### Computed estimated Vickers hardness, volume per atom, elastic constant C11 and elastic constant C12 for crystals that contain arsenic

The table lists the estimated Vickers hardness, volume per atom, elastic constant C11 and elastic constant C12 of 10 crystals that contain arsenic, calculated with PET-MAD-S 1.6 in UPET.

```
crystal     structure  estimated Vickers hardness (GPa)  volume per atom (Å³)  C11 (GPa)  C12 (GPa)
In4AsP3         P-43m                               4.3                  26.4       85.9         51
AlB3AsP3         P3m1                              14.1                  14.1      243.4         46
Al4Sb2AsP       P-42m                               5.2                  25.4       89.9         45
InB5Sb4As2       P3m1                               9.2                  18.7      180.7         44
Ga5As2P3          R3m                               6.9                  21.2      140.9         42
In4Sb3As        P-43m                               3.1                  33.2       63.1         37
AlIn5As6        P-4m2                               4.0                  27.4       98.5         28
Al3SbAs2        I-4m2                               5.3                  25.0      112.5         25
GaInAs2         P-4m2                               4.8                  25.6      105.9         23
Ga5As4P         I-4m2                               6.3                  22.3      129.1         21
```

The order of the crystals by volume per atom is, without exception, the inverse of their order by estimated Vickers hardness. Separating the 5 crystals that contain indium from the others gives mean volumes per atom of 26.3 Å³ and 21.6 Å³, respectively. No crystal in the table exceeds the volume per atom of In4Sb3As (33.2 Å³), and none falls below that of AlB3AsP3 (14.1 Å³).